Point defects in crystals that contain lithium compared by outward shift of the neighbours and gap between filled and empty levels

For 12 point defects in crystals that contain lithium, we calculated outward shift of the neighbours and gap between filled and empty levels with PBE, using the unnamed plane-wave code. The results are given in the following table.

| crystal | crystal structure | defect | mean outward shift of neighbours (Å) | gap between filled and empty levels (eV) |
|---|---|---|---|---|
| Li2TiF6 | P4_2/mnm | F vacancy (site 1 of 2), cell of 35 atoms | 0.29 | 0.00 |
| LiSiNO | Pca2_1 | Li-on-Si antisite, cell of 32 atoms | 0.19 | 0.16 |
| BaLiF3 | cubic perovskite | Ba vacancy, cell of 39 atoms | 0.14 | 0.00 |
| Li2ZrTeO6 | R3 | Li vacancy (site 1 of 2), cell of 39 atoms | 0.13 | 0.00 |
| Li2CuWMoO8 | P1 | Li vacancy (site 1 of 2), cell of 25 atoms | 0.11 | 0.05 |
| LiC | Immm | Li vacancy, −1% biaxial strain in the (001) plane, cell of 63 atoms | 0.10 | 0.00 |
| Li2TaNbO6 | R3 | O vacancy (site 2 of 2), cell of 39 atoms | 0.06 | 0.46 |
| Li2MgMn3O8 | R-3m | Li vacancy, cell of 55 atoms | 0.03 | 0.00 |
| LiCoO2 | R-3m | Co-on-Li antisite, +2% biaxial strain in the (0001) plane, cell of 28 atoms | -0.04 | 0.19 |
| NaLiAg2O2 | C2/c | Ag-on-Na antisite, cell of 24 atoms | -0.07 | 0.97 |
| Li4SiO4 | P-1 | O vacancy (site 2 of 4), cell of 53 atoms | -0.14 | 3.20 |
| Li3PSe2S2 | P-42_1m | S vacancy, cell of 31 atoms | -0.45 | 1.95 |

The outward shift of the neighbours and the gap between filled and empty levels tend to move in opposite directions: a larger outward shift of the neighbours usually comes with a smaller gap between filled and empty levels. An exception is found in the Li-on-Si antisite in LiSiNO and the Li vacancy in LiC. The outward shift of the neighbours is 0.19 Å for the Li-on-Si antisite in LiSiNO and 0.10 Å for the Li vacancy in LiC, so the Li-on-Si antisite in LiSiNO has the larger outward shift of the neighbours, while its gap between filled and empty levels, 0.16 eV, is larger than that of the Li vacancy in LiC, 0.00 eV.